Calculated values of the degree of spin polarisation near the Fermi level and Fermi velocity are reported for 17 crystals of two elements. GPAW 26.7.0 was used throughout, with WC as the method. The atomic positions and cell parameters had been optimized with PBEsol before these calculations were performed.

| crystal | structure | degree of spin polarisation (%) | mean Fermi velocity (×10⁵ m/s) |
|---|---|---|---|
| Co3Ir | Pmm2 | 0.9 | 2.61 |
| Ti3Co | P4/mmm | 5.1 | 2.31 |
| CoRh | R-3m | 12.4 | 3.52 |
| Fe3Co | P4/mmm | 15.1 | 2.84 |
| Fe3Si | Fm-3m | 22.0 | 1.91 |
| Fe3Sn | Fm-3m | 31.6 | 3.31 |
| Fe2Si | I4/mmm | 31.9 | 2.81 |
| GaFe3 | Fm-3m | 32.6 | 2.54 |
| CoPt3 | Cu3Au type | 39.7 | 3.34 |
| MnS | wurtzite | 46.9 | 1.87 |
| MnZn | CsCl type | 56.2 | 2.82 |
| Ni3Pt | Cu3Au type | 60.8 | 2.58 |
| MnNi | CsCl type | 62.9 | 3.20 |
| Co3Ni | P-6m2 | 67.2 | 3.03 |
| CoNi | R-3m | 70.4 | 3.47 |
| CoAg3 | Pmm2 | 71.2 | 2.62 |
| Ni3Pd | Cu3Au type | 75.9 | 2.63 |

For the crystals in the table, the Fermi velocity gives no clear indication of the degree of spin polarisation near the Fermi level. For Co3Ir and Ni3Pd, the Fermi velocity is practically identical, at 2.61 ×10⁵ m/s and 2.63 ×10⁵ m/s, whereas the degree of spin polarisation near the Fermi level differs markedly, at 0.9 % and 75.9 %. The 5 crystals that contain nickel have a mean degree of spin polarisation near the Fermi level of 67.4 %, compared with 30.5 % for the others.